### Computed values of defect formation energy, maximum shift of a host atom, maximum gap near the Fermi level and outward shift of the neighbours in hafnium vacancies

This table covers 15 hafnium vacancies. For each crystal it gives defect formation energy, maximum shift of a host atom, maximum gap near the Fermi level and outward shift of the neighbours. The values come from PBE calculations run in VASP 6.6.1.

\begin{tabular}{lrrrrrr}
\hline
crystal & crystal structure & defect & defect formation energy (eV) & max. shift of a host atom (Å) & max. gap near the Fermi level (eV) & mean outward shift of neighbours (Å) \\
\hline
Hf3GeO8 & P-43m & Hf vacancy, cell of 23 atoms & 16.5 & 0.21 & 4.145 & 0.154 \\
Hf2SiSnO8 & I-4m2 & Hf vacancy (8-fold site), cell of 23 atoms & 17.3 & 0.40 & 2.248 & 0.282 \\
HfSnO4 & Cmmm & Hf vacancy, cell of 23 atoms & 16.9 & 0.19 & 2.303 & 0.161 \\
Hf2TiVO8 & Pm & Hf vacancy (site 2 of 2), cell of 23 atoms & 12.6 & 0.98 & 1.812 & 0.326 \\
HfTiO4 & Pmn2\_1 & Hf vacancy, cell of 23 atoms & 16.7 & 0.90 & 2.431 & 0.344 \\
Hf3N4 & I-43d & Hf vacancy, cell of 27 atoms & 2.6 & 0.56 & 1.317 & 0.290 \\
Zr3HfO8 & P-4m2 & Hf vacancy, cell of 47 atoms & 16.1 & 0.20 & 3.384 & 0.117 \\
ZrHfPtS6 & – & Hf vacancy, sheet, cell of 35 atoms & 8.6 & 0.24 & 1.284 & -0.112 \\
Sr2ZrHfO6 & P4/mbm & Hf vacancy, cell of 39 atoms & 16.7 & 0.22 & 3.597 & 0.080 \\
KLiHfN2 & P-4m2 & Hf vacancy, cell of 29 atoms & 10.1 & 0.85 & 1.734 & 0.398 \\
HfO2 & P4\_2/nmc & Hf vacancy, cell of 23 atoms & 16.1 & 0.19 & 3.495 & 0.112 \\
HfSiC2 & R3m & Hf vacancy, cell of 27 atoms & 7.1 & 0.22 & 0.332 & 0.013 \\
ZrHfO4 & P-4m2 & Hf vacancy, cell of 23 atoms & 16.2 & 0.20 & 3.104 & 0.113 \\
ZrHf3O8 & Amm2 & Hf vacancy (site 2 of 2), cell of 23 atoms & 16.8 & 0.28 & 4.190 & 0.261 \\
HfC & P6\_3mc & Hf vacancy (site 2 of 2), cell of 31 atoms & 7.5 & 0.60 & 0.689 & 0.266 \\
\hline
\end{tabular}

The maximum shift of a host atom and the outward shift of the neighbours mostly rise together. Where the maximum shift of a host atom is larger, the outward shift of the neighbours is usually larger too. The Hf vacancy in ZrHfPtS6 and the Hf vacancy in HfSnO4 are an example of an exception. Although the maximum shift of a host atom of the Hf vacancy in ZrHfPtS6 is larger, at 0.24 Å against 0.19 Å, its outward shift of the neighbours is smaller, at −0.112 Å against 0.161 Å. The mean maximum shift of a host atom is 0.23 Å for the 5 crystals that contain zirconium and 0.51 Å for all others. The workflow treats the defects as neutral. The reference for exchanged atoms is the pure elements.